Below are calculated maximum atomic spin moment and band gap on the k-point mesh for 12 crystals of four elements. The calculations used r2SCAN and ran in VASP. The structures themselves were not relaxed here. That was done before, with PBE+U. Zero stands for any gap under 0.1 eV. No calculation went into the mean atomic mass. The formula determines it.

| crystal | structure | max. spin moment of an atom (μB) | mean atomic mass (u) | gap on the k-point mesh (eV) |
|---|---|---|---|---|
| La2CoNiO6 | R-3 | 1.50 | 49 | 0.73 |
| Ba3Ni2WO9 | P6_3/mmc | 1.19 | 57 | 0.00 |
| Na2Mn3SbO8 | P31c | 3.77 | 33 | 1.29 |
| Na2MnB2O6 | R-3 | 2.94 | 20 | 2.03 |
| CsMn2InF10 | Pmma | 3.88 | 39 | 0.00 |
| NbFeAgO4 | P4_122 | 3.62 | 46 | 0.70 |
| Li6Fe5SbO12 | C2 | 4.09 | 26 | 0.00 |
| Li5Ti6FeO16 | Pm | 4.04 | 23 | 2.04 |
| CsCrNiF6 | Imma | 2.86 | 40 | 2.28 |
| CoGe2PbO7 | Cmcm | 3.09 | 48 | 0.96 |
| KCr2Ir2O8 | C2/m | 2.73 | 50 | 0.00 |
| KCdCoF6 | Imma | 3.21 | 36 | 1.18 |

At the top for maximum atomic spin moment stands Li6Fe5SbO12, with 4.09 μB. At the bottom stands Ba3Ni2WO9, with 1.19 μB. There is a clear trend. A higher mean atomic mass tends to come with a smaller maximum atomic spin moment. A few crystals may break it. Not every crystal fits. CsMn2InF10 has a higher mean atomic mass than Na2MnB2O6, 39 u against 20 u. Yet its maximum atomic spin moment is larger, 3.88 μB against 2.94 μB. The 3 crystals that contain nickel have a mean maximum atomic spin moment of 1.85 μB. The others average 3.49 μB. One caution applies. Some of these crystals exist only on paper, and calculations like these do not reveal which ones can be made.